## Degree of spin polarisation near the Fermi level and density of states near the Fermi level in a set of crystals that contain cobalt

Below are 10 crystals that contain cobalt. Their degree of spin polarisation near the Fermi level and density of states near the Fermi level come from r2SCAN calculations carried out in VASP. A relaxation with PBE preceded these calculations and fixed the structures. The mean atomic mass is not a result of the calculations. It follows from the formula.

```
crystal     structure  degree of spin polarisation (%)  DOS within 0.2 eV of the Fermi level (states/eV per atom)  mean atomic mass (u)
Co3Pd            R-3m                               70                                                        0.9                    71
Co3Cu2           Immm                               67                                                        0.9                    61
Fe2Co7Ni         P3m1                               66                                                        0.7                    58
Fe4CoNi4Pt         Pm                               54                                                        0.7                    71
Fe2Co3Cu3        P4mm                               60                                                        0.6                    60
Ga2FeCo        Pmc2_1                               43                                                        0.5                    64
CoAg             R-3m                               52                                                        0.5                    83
Fe2Co            Fmmm                               41                                                        0.4                    57
Fe2Co3         I4/mmm                               36                                                        0.4                    58
Fe5Co4Pd       P4/mmm                               36                                                        0.4                    62
```

Of the crystals listed, 7 contain iron. Their mean degree of spin polarisation near the Fermi level is 48 %, compared with 63 % for the others. A higher density of states near the Fermi level tends to go with a higher degree of spin polarisation near the Fermi level in this table. The tendency does not hold for Fe4CoNi4Pt and Fe2Co3Cu3. Although Fe4CoNi4Pt has the higher density of states near the Fermi level, 0.7 states/eV per atom compared with 0.6 states/eV per atom, its degree of spin polarisation near the Fermi level of 54 % is lower than the 60 % of Fe2Co3Cu3.